Maximum atomic spin moment and change in volume per atom of point defects in crystals that contain zinc

We calculated the maximum atomic spin moment and change in volume per atom of 21 point defects in crystals that contain zinc at the r2SCAN+rVV10 level with the unnamed code. The values are listed in the table below.

| crystal | crystal structure | defect | max. spin moment of an atom (μB) | change in volume (%) |
|---|---|---|---|---|
| ZnAlGaO4 | Imma | Sb-doped, cell of 28 atoms | 0.098 | 5.2 |
| Zn2AlCuS4 | I-42m | Pb-doped, cell of 40 atoms | 0.131 | 2.7 |
| ZnGeN2 | P3m1 | Sb-doped, cell of 36 atoms | 0.142 | 2.6 |
| ZnCN2 | I-42d | Se-doped, cell of 32 atoms | 0.166 | 5.1 |
| Zn3Al2Se6 | R3 | Bi-doped, cell of 44 atoms | 0.218 | 1.5 |
| ZnAg2SiO4 | Pc | Au-doped, cell of 32 atoms | 0.244 | 1.4 |
| Zn2Cd2SeS3 | R3m | Sb-doped, cell of 32 atoms | 0.276 | 1.4 |
| ZnAl2O4 | spinel | As-doped, cell of 28 atoms | 0.279 | 3.6 |
| ZnAlNO | Pmc2_1 | As-doped, cell of 32 atoms | 0.304 | 5.0 |
| TiZnO3 | R3c | As-doped, cell of 40 atoms | 0.332 | 5.0 |
| ZnAg2I4 | Pmn2_1 | Bi-doped, cell of 28 atoms | 0.418 | 1.6 |
| Mg2ZnSe2S | Cmc2_1 | Cu-doped, cell of 48 atoms | 0.426 | -0.2 |
| ZnMoO4 | P2/c | Cu-doped, cell of 24 atoms | 0.704 | -0.2 |
| ZnS | wurtzite | Zr-doped, cell of 36 atoms | 1.006 | 2.0 |
| Cu2ZnSnS4 | I-4 | Ni-doped, cell of 32 atoms | 1.102 | -1.0 |
| ZnO | zinc blende | Pt-doped, cell of 32 atoms | 1.117 | 1.7 |
| Cu2ZnSnSe4 | I-4 | Mo-doped, cell of 32 atoms | 1.488 | -1.2 |
| ZnHgSn2Sb4 | I-4 | Fe-doped, cell of 32 atoms | 3.398 | -2.0 |
| ZnSnO3 | R-3 | Fe-doped, cell of 40 atoms | 3.408 | -1.5 |
| ZnSe | zinc blende | Fe-doped, cell of 54 atoms | 3.423 | 0.0 |
| ZnCu2SiTe4 | I-42m | Fe-doped, cell of 32 atoms | 3.491 | -0.1 |

As a rule, though not in every case, the maximum atomic spin moment is smaller for crystals whose change in volume per atom is larger. As-doped TiZnO3 and Bi-doped Zn3Al2Se6 depart from this trend: As-doped TiZnO3 has the larger change in volume per atom (5.0 % against 1.5 %), yet its maximum atomic spin moment is larger (0.332 μB against 0.218 μB). The same departure from the trend is seen for Zr-doped ZnS and Au-doped ZnAg2SiO4: the change in volume per atom is larger for Zr-doped ZnS (2.0 %) than for Au-doped ZnAg2SiO4 (1.4 %), but the maximum atomic spin moment of Zr-doped ZnS (1.006 μB) is larger than that of Au-doped ZnAg2SiO4 (0.244 μB).